Films that contain germanium: work function and density of states near the Fermi level

This file covers 15 films that contain germanium. Their work function and density of states near the Fermi level are results of calculations with AM05 in SIESTA, not measured values. Structural relaxation was carried out separately, with PBEsol, before the properties were computed.

| crystal | crystal structure | film | work function (eV) | DOS within 0.2 eV of the Fermi level (states/eV per atom) |
|---|---|---|---|---|
| PdPtGe2(010) | Pmc2_1 | 12.3 Å | 4.572 | 0.47 |
| SnGeSiC(11-20) | P3m1 | 5.6 Å | 4.803 | 0.35 |
| WMoSi3Ge(010) | Amm2 | 9.1 Å | 4.164 | 0.51 |
| Si3Ge2C(11-20) | P3m1 | 7.3 Å | 4.509 | 0.23 |
| Pt4Si2GeSn(001) | – | 7 Å, Sn at the surface | 4.505 | 0.36 |
| LaFeGe3(100) | I4mm | 6.5 Å | 3.719 | 0.82 |
| Pt2SiGe(001) | – | 7 Å, Ge at the surface | 4.695 | 0.36 |
| RhGe(100) | Pnma | 11.3 Å | 4.438 | 0.57 |
| GePb(11-20) | P3m1 | 3.9 Å | 3.744 | 0.46 |
| Ba2SiGe(010) | Amm2 | 5.0 Å | 0.129 | 0.70 |
| CoGe(110) | CsCl type | 12.2 Å | 4.459 | 0.75 |
| TiTaSi3Ge(100) | C2 | 4.2 Å | 4.196 | 0.44 |
| Si2Ge3Pb(010) | Imm2 | 12.2 Å | 4.570 | 0.20 |
| TaGe2(0001) | P6_222 | 6.7 Å | 4.192 | 0.94 |
| HfTiGe2(010) | Amm2 | 7.6 Å | 3.553 | 0.74 |

In general, a higher density of states near the Fermi level is accompanied by a smaller work function, with some exceptions. CoGe(110) and GePb(11-20) run against the tendency: with a density of states near the Fermi level of 0.75 states/eV per atom against 0.46 states/eV per atom, CoGe(110) has the higher density of states near the Fermi level, whereas its work function, 4.459 eV against 3.744 eV, is larger.